# Computed maximum gap near the Fermi level and maximum atomic spin moment for germanium vacancies in crystals that contain nitrogen

This table holds maximum gap near the Fermi level and maximum atomic spin moment for 7 germanium vacancies in crystals that contain nitrogen, all calculated in CP2K 2026.2 at the PBE level. All structures were relaxed with PBEsol before these calculations.

| crystal | crystal structure | defect | max. gap near the Fermi level (eV) | max. spin moment of an atom (μB) |
|---|---|---|---|---|
| Ge3Sn3N8 | Pm | Ge vacancy (site 1 of 3), cell of 27 atoms | 0.2 | 1.065 |
| Ge3N4 | I-43d | Ge vacancy, cell of 27 atoms | 0.8 | 0.776 |
| SiGe5N8 | I-4 | Ge vacancy (site 2 of 2), cell of 27 atoms | 1.3 | 0.789 |
| Zr3Ge3N8 | R3 | Ge vacancy, cell of 27 atoms | 1.5 | 0.548 |
| Ge2SiN4 | I-42d | Ge vacancy, cell of 27 atoms | 1.7 | 0.757 |
| Si2GeN4 | I-42d | Ge vacancy, cell of 27 atoms | 2.2 | 0.703 |
| Si3Ge3N8 | Cc | Ge vacancy (site 3 of 3), cell of 27 atoms | 2.9 | 0.000 |

In most pairs of crystals, the one with the larger maximum gap near the Fermi level has the smaller maximum atomic spin moment. The Ge vacancy in SiGe5N8 and the Ge vacancy in Ge3N4 go against this tendency. The Ge vacancy in SiGe5N8 has the larger maximum gap near the Fermi level (1.3 eV against 0.8 eV), yet its maximum atomic spin moment is larger: 0.789 μB against 0.776 μB. For the 4 crystals that contain silicon, the mean maximum gap near the Fermi level comes to 2.0 eV. The other crystals give 0.8 eV.